Here we look at 16 films with (11-20) faces. For each one, the electron affinity, band gap and ionisation energy were computed with SCAN, using VASP 6.6.1, and the results are collected in the table. The structures used here were relaxed beforehand with PBEsol, another method.

```
crystal           crystal structure                    film  electron affinity (eV)  band gap (eV)  ionisation energy (eV)
SnPbTeSe(11-20)                 R3m                   6.6 Å                   4.096           0.44                     4.5
NaSbTeSe(11-20)                 R3m                   8.4 Å                   3.483           1.14                     4.6
BiP(11-20)                      R3m                   6.1 Å                   4.370           0.40                     4.8
AlGaInSb3(11-20)               P3m1                   8.9 Å                   3.994           0.81                     4.8
In2SbAs(11-20)                 P3m1                   8.9 Å                   3.894           1.14                     5.0
GaInAs2(11-20)                  R3m                   6.2 Å                   4.658           0.46                     5.1
CdSiN2(11-20)                   R3m                   9.4 Å                   4.576           0.57                     5.1
AlGa3AsP3(11-20)                R3m                   9.7 Å                   4.426           1.10                     5.5
Zn2TeSe(11-20)                 P3m1                  10.3 Å                   3.501           2.06                     5.6
GaInN2(11-20)                     –  8 Å, In at the surface                   4.623           1.01                     5.6
CdTe(11-20)                wurtzite                   6.9 Å                   3.521           2.13                     5.6
Al2GaInP4(11-20)               P3m1                   9.8 Å                   3.895           1.84                     5.7
Zn4CdSe5(11-20)                 R3m                   4.0 Å                   3.382           2.64                     6.0
GaAlN2(11-20)                  P3m1                   9.4 Å                   3.358           2.70                     6.1
Cd5Se2S3(11-20)                 R3m                   8.4 Å                   4.209           1.93                     6.1
BeO(11-20)                 wurtzite                  10.8 Å                   0.921           6.82                     7.7
```

In this table, ionisation energy and band gap tend to move in the same direction, with a higher ionisation energy in most cases pairing with a larger band gap. GaInAs2(11-20) and NaSbTeSe(11-20) run against this tendency. GaInAs2(11-20) has the higher ionisation energy of the two (5.1 eV and 4.6 eV), while its band gap is smaller (0.46 eV and 1.14 eV).